The density and volume per atom shown for these 10 crystals that contain iodine are calculated values, obtained with CHGNet 0.3.0+D3(BJ) in the chgnet package. Mean atomic masses are fixed by the formula alone and are not outputs of the calculations. Calculations of this kind do not show whether all of these crystals can be made. Some of them exist only on paper.

| crystal | structure | density (g/cm³) | mean atomic mass (u) | volume per atom (Å³) |
|---|---|---|---|---|
| MgI2 | CdI2 type | 4.64 | 92.70 | 33.2 |
| PI3 | R-3 | 4.53 | 102.92 | 37.7 |
| BiIO | P4/nmm | 7.93 | 117.29 | 24.6 |
| KMgNiIO6 | P312 | 3.82 | 34.50 | 15.0 |
| K2PtI6 | P4/mnc | 5.36 | 114.96 | 35.6 |
| Rb12IBr10Cl | C2/m | 3.87 | 82.79 | 35.6 |
| K10IN3 | P-6m2 | 1.90 | 39.99 | 35.0 |
| AsI3 | R-3 | 5.13 | 113.91 | 36.9 |
| CdI2 | R-3m | 5.66 | 122.07 | 35.8 |
| Hg3AsSe4I | P6_3mc | 7.25 | 124.39 | 28.5 |

As far as this table goes, mean atomic mass and volume per atom appear unrelated. No other crystal in the table reaches the volume per atom of PI3, 37.7 Å³, and none falls below that of KMgNiIO6, 15.0 Å³.